## Films with (11-20) faces: calculated band gap, ionisation energy and electron affinity

For 9 films with (11-20) faces, the table lists the band gap, ionisation energy and electron affinity as computed with r2SCAN+D3(BJ)-ATM. I ran all calculations in the unnamed code. All structures were relaxed with PBE prior to the calculations reported here.

```
crystal              crystal structure             film  band gap (eV)  ionisation energy (eV)  electron affinity (eV)
ZnHg2SeS2(11-20)                  P3m1            8.3 Å           1.26                     5.9                     4.6
AlIn4Sb3N2(11-20)                  R3m            6.2 Å           0.15                     4.8                     4.6
CsKPtBr3Cl3(11-20)                 R3m            3.7 Å           2.31                     6.8                     4.5
Zn2Hg3Te3Se2(11-20)                R3m            8.9 Å           1.17                     5.5                     4.3
Al2Ga3AsP4(11-20)                  R3m            3.9 Å           2.27                     5.9                     3.7
Ga5As4P(11-20)                     R3m            4.0 Å           1.90                     5.5                     3.7
Ge3Sn(11-20)                       R3m  6.4 Å, H-capped           1.17                     4.8                     3.6
AlInAs2(11-20)                     R3m            4.2 Å           2.07                     5.6                     3.6
MgZn3Se2S2(11-20)                 P3m1            6.0 Å           2.90                     6.2                     3.3
```

As a rule, though not without exceptions, the crystals with a higher ionisation energy are also those whose band gap is larger. An exception: ZnHg2SeS2(11-20) has a higher ionisation energy than AlInAs2(11-20) (5.9 eV against 5.6 eV), yet its band gap of 1.26 eV is smaller than the 2.07 eV of AlInAs2(11-20).